The table below lists the change in volume per atom, distance to the site's neighbours, maximum gap near the Fermi level and substitution energy of 7 point defects in crystals that contain zinc, calculated with PBEsol in VASP.

```
crystal,crystal structure,defect,change in volume (%),mean distance to neighbours (Å),max. gap near the Fermi level (eV),substitution energy (eV)
MgZnO2,P3m1,"Li-doped, cell of 32 atoms",-0.924,1.987,1.9,0.688
LiNbZnO4,P4_122,"Ta-doped, cell of 28 atoms",0.145,2.002,2.9,-0.508
ZnAl2O4,spinel,"In-doped, cell of 28 atoms",4.094,2.085,3.1,2.620
MgZnTe2,P3m1,"P-doped, cell of 36 atoms",-1.871,2.421,1.3,1.554
ZnHgS2,P3m1,"In-doped, cell of 32 atoms",0.599,2.480,0.3,-0.392
Mg2Zn3HgS6,P3m1,"In-doped, cell of 36 atoms",2.485,2.556,0.8,1.307
ZnCd4Te5,R3m,"Sb-doped, cell of 30 atoms",-0.253,2.691,0.4,1.478
```

As a rule, though with exceptions, a crystal whose maximum gap near the Fermi level is larger has a smaller distance to the site's neighbours. Compare In-doped ZnAl2O4 with Li-doped MgZnO2. The former has the larger maximum gap near the Fermi level, 3.1 eV against 1.9 eV, but its distance to the site's neighbours is larger, 2.085 Å against 1.987 Å. At 2.691 Å, the distance to the site's neighbours of Sb-doped ZnCd4Te5 is the largest listed, whereas that of Li-doped MgZnO2, at 1.987 Å, is the smallest. Separating out the 3 crystals that contain oxygen gives a mean distance to the site's neighbours of 2.025 Å for that group and 2.537 Å for the remainder. The defect energies are for neutral defects, where atoms are exchanged with the pure elements.